### Computed volume per atom and density for crystals that contain antimony

Calculation setup: PET-MAD-S 1.6, code UPET. The table gives volume per atom and density for 9 crystals that contain antimony. Unlike the other columns, mean atomic mass follows from the formula and was not calculated.

| crystal | structure | mean atomic mass (u) | volume per atom (Å³) | density (g/cm³) |
|---|---|---|---|---|
| AlGa2SbN4 | P-42m | 43.03 | 12.622 | 5.66 |
| Ga3SbN4 | P-43m | 48.37 | 12.967 | 6.19 |
| Ga3SbN4 | P3m1 | 48.37 | 13.019 | 6.17 |
| B2SbP | P-4m2 | 43.59 | 14.584 | 4.96 |
| BaSb2O6 | P-31m | 52.98 | 15.879 | 5.54 |
| PdSb | NiAs type | 114.09 | 20.805 | 9.11 |
| GaIn4Sb3N2 | Imm2 | 92.23 | 24.244 | 6.32 |
| GaInSbP | P3m1 | 84.32 | 27.364 | 5.12 |
| K4Ag2BiSb | Amm2 | 87.86 | 34.938 | 4.18 |

The largest volume per atom in the table belongs to K4Ag2BiSb (34.938 Å³), the smallest to AlGa2SbN4 (12.622 Å³). Mean atomic mass tends to follow volume per atom: the entries with a larger volume per atom mostly show a higher mean atomic mass. Compare GaInSbP with PdSb: volume per atom 27.364 Å³ against 20.805 Å³, so GaInSbP has the larger volume per atom. Its mean atomic mass, 84.32 u, is still lower than the 114.09 u of PdSb. Mean volume per atom: 15.713 Å³ for the 4 crystals that contain nitrogen, 22.714 Å³ for the remaining ones.